Using GPAW with WC, the maximum atomic spin moment and work function were calculated for 15 films that contain iron, and the results are collected below. All calculations start from geometries previously relaxed with PBEsol.

| crystal | crystal structure | film | max. spin moment of an atom (μB) | work function (eV) |
|---|---|---|---|---|
| FeB4(010) | Pnnm | 7.9 Å | 0.473 | 5.8 |
| MgFeF4(100) | Cmmm | 10.0 Å | 3.615 | 5.3 |
| MnFe3(110) | P4/mmm | 7.8 Å | 2.432 | 5.0 |
| Fe3Ni5Ru2(110) | – | 9 Å, Ru at the surface | 2.573 | 5.0 |
| Fe2Co3W(010) | – | 12 Å, W at the surface | 2.545 | 4.9 |
| Fe3Pt(111) | Cu3Au type | 6.4 Å | 2.715 | 4.9 |
| FeB(001) | Pnma | 4.0 Å | 2.248 | 4.9 |
| TiFeRu2(110) | – | 9 Å, Fe at the surface | 2.894 | 4.7 |
| FeNi(110) | – | 9 Å, Fe at the surface | 2.860 | 4.7 |
| FeRu2Sn(110) | Heusler | 8.7 Å | 2.857 | 4.7 |
| Fe2Si(001) | I4/mmm | 4.4 Å | 1.938 | 4.6 |
| FeGe(001) | P2_13 | 11.5 Å | 1.872 | 4.5 |
| MnFeSeS(11-20) | R3m | 5.2 Å | 3.547 | 4.4 |
| MnFe5(100) | C2/m | 3.4 Å | 2.572 | 4.1 |
| FeCo(100) | Cmmm | 8.3 Å | 2.784 | 3.6 |

The work function and the maximum atomic spin moment of these crystals do not appear to be related in any systematic way. In terms of maximum atomic spin moment, MgFeF4(100) (3.615 μB) and FeB4(010) (0.473 μB) mark the two ends of the range.